This table lists the maximum gap near the Fermi level and substitution energy of 8 point defects in crystals that contain titanium, which I calculated with r2SCAN+rVV10 in the unnamed code.

| crystal | crystal structure | defect | max. gap near the Fermi level (eV) | substitution energy (eV) |
|---|---|---|---|---|
| TiZnO3 | R3c | Cd-doped, cell of 40 atoms | 3.247 | 0.890 |
| BaTiO3 | P4mm | Sr-doped, cell of 40 atoms | 2.239 | -0.118 |
| TiNiO3 | R-3 | Al-doped, cell of 40 atoms | 1.994 | -3.652 |
| Ti3Pb2O8 | C2/m | Sb-doped, cell of 26 atoms | 1.746 | 1.201 |
| Sr3Ti2O7 | I4/mmm | Se-doped, cell of 48 atoms | 1.678 | 5.657 |
| TiSiC2 | R3m | Hf-doped, −1% biaxial strain in the (0001) plane, cell of 64 atoms | 1.469 | 0.441 |
| TiSnSe2S2 | P3m1 | Sb-doped, cell of 24 atoms | 0.324 | 3.493 |
| BaSrTi2O6 | R3m | As-doped, cell of 30 atoms | 0.258 | 8.186 |

The substitution energy ranges from -3.652 eV for Al-doped TiNiO3 up to 8.186 eV for As-doped BaSrTi2O6. Most crystals with a higher substitution energy come out with a smaller maximum gap near the Fermi level. Against this tendency, the maximum gap near the Fermi level of Cd-doped TiZnO3 (3.247 eV) is larger than that of Al-doped TiNiO3 (1.994 eV), although Cd-doped TiZnO3 has a higher substitution energy (0.890 eV against -3.652 eV). I see the same kind of exception for Sb-doped Ti3Pb2O8 and Hf-doped TiSiC2. With 1.201 eV, Sb-doped Ti3Pb2O8 has a higher substitution energy than Hf-doped TiSiC2 with 0.441 eV, but its maximum gap near the Fermi level of 1.746 eV is larger than the 1.469 eV of Hf-doped TiSiC2.